Crystals of space group R3m that contain tellurium: elastic constant C33, entropy at 298 K and Poisson's ratio

Calculations with PET-OMAD-S, performed in UPET, provide the elastic constant C33, entropy at 298 K and Poisson's ratio of 13 crystals of space group R3m that contain tellurium, which are shown in the table.

```
crystal   C33 (GPa)  entropy at 298 K (J/(K·mol of atoms))  Poisson's ratio
Zn2TeSe       100.0                                   38.8           0.3049
GePbTeSe       56.1                                   49.0           0.2639
GeTe           46.5                                   44.0           0.2205
ZnBeTeSe      120.0                                   31.2           0.2671
MgZnTe2        72.2                                   40.0           0.3300
Zn2TeS        107.8                                   35.7           0.3098
SnTe           55.6                                   50.0           0.2860
Cd2TeSe        73.3                                   45.4           0.3598
Cd2TeS         79.9                                   42.4           0.3717
ZnCdTe2        79.7                                   43.9           0.3115
MgCdTe2        59.0                                   43.3           0.3667
MgPbTeSe       74.9                                   45.1           0.2802
MgTe           58.7                                   38.8           0.3695
```

The elastic constant C33 ranges from 46.5 GPa for GeTe to 120.0 GPa for ZnBeTeSe. A higher elastic constant C33 usually goes together with a lower entropy at 298 K in this table.

The comparison of ZnCdTe2 with MgTe runs against this pattern. Although ZnCdTe2 has a higher elastic constant C33 (79.7 GPa versus 58.7 GPa), its entropy at 298 K of 43.9 J/(K·mol of atoms) is higher than that of MgTe (38.8 J/(K·mol of atoms)). Grouping the table shows a difference in elastic constant C33: a mean of 95.9 GPa for the 5 crystals that contain zinc, and 63.0 GPa for the rest.